Calculated band gap, effective hole mass, lattice parameter a and effective electron mass of crystals of space group R3 that contain selenium

The following values of band gap, effective hole mass, lattice parameter a and effective electron mass were obtained from r2SCAN+D3(BJ) calculations in the unnamed code for 8 crystals of space group R3 that contain selenium.

| crystal | band gap (eV) | hole mass (mₑ) | a (Å) | electron mass (mₑ) |
|---|---|---|---|---|
| Hf3SeS5 | 1.26 | 0.755 | 6.3198 | 0.6 |
| Zn2SiGeSe6 | 0.59 | 0.348 | 6.3642 | 0.1 |
| Sn3SeS5 | 1.57 | 1.047 | 6.3843 | 0.4 |
| Mg2AsPSe6 | 1.96 | 0.916 | 6.4355 | 0.6 |
| Mg2SiGeSe6 | 0.62 | 0.521 | 6.4472 | 0.4 |
| Cd2AsPSe6 | 1.48 | 0.848 | 6.5633 | 0.2 |
| Zn6Se5S | 2.09 | 0.367 | 6.8317 | 0.1 |
| Mg6Se5S | 3.50 | 0.682 | 7.2172 | 0.2 |

In most cases, the crystals with a larger lattice parameter a are also those with a larger band gap. One exception concerns Mg2SiGeSe6 and Sn3SeS5. The lattice parameter a is larger for Mg2SiGeSe6 (6.4472 Å) than for Sn3SeS5 (6.3843 Å), while the band gap of Mg2SiGeSe6, at 0.62 eV, is smaller than that of Sn3SeS5, at 1.57 eV.

For Mg2AsPSe6 and Mg2SiGeSe6, the lattice parameter a is nearly equal (6.4355 Å and 6.4472 Å), while the band gap differs markedly (1.96 eV and 0.62 eV). Of all crystals listed, Mg6Se5S has the largest lattice parameter a (7.2172 Å), while Hf3SeS5 has the smallest (6.3198 Å).